Values of formation energy, mean nearest-neighbour distance and density of states near the Fermi level in crystals that contain platinum

For 8 crystals that contain platinum, the table reports the formation energy, mean nearest-neighbour distance and density of states near the Fermi level as calculated with revPBE in SIESTA.

| crystal | structure | formation energy (eV/atom) | mean nearest-neighbour distance (Å) | DOS within 0.2 eV of the Fermi level (states/eV per atom) |
|---|---|---|---|---|
| PtRh | R-3m | 0.0004 | 2.766 | 1.8 |
| PtRu2 | C2/c | 0.0291 | 2.706 | 1.1 |
| LaNiPtSi2 | I4mm | −0.8162 | 2.552 | 0.5 |
| Al2Pt | antifluorite | −0.8473 | 2.595 | 0.4 |
| NiPt3Si4 | Pm | −0.5768 | 2.406 | 0.3 |
| Ni2PdPtSi4 | Pm | −0.4750 | 2.378 | 0.3 |
| Pt4Si3Ge | Pm | −0.5770 | 2.467 | 0.2 |
| Pt2Ir2Si3Ge | Pm | −0.5912 | 2.438 | 0.1 |

The table places PtRh at the top in mean nearest-neighbour distance with 2.766 Å and Ni2PdPtSi4 at the bottom with 2.378 Å. As a rule, the density of states near the Fermi level is higher where the mean nearest-neighbour distance is larger, with some exceptions. One exception involves Pt2Ir2Si3Ge and Ni2PdPtSi4. The mean nearest-neighbour distance of Pt2Ir2Si3Ge (2.438 Å) exceeds that of Ni2PdPtSi4 (2.378 Å), while its density of states near the Fermi level (0.1 states/eV per atom) is lower than that of Ni2PdPtSi4 (0.3 states/eV per atom).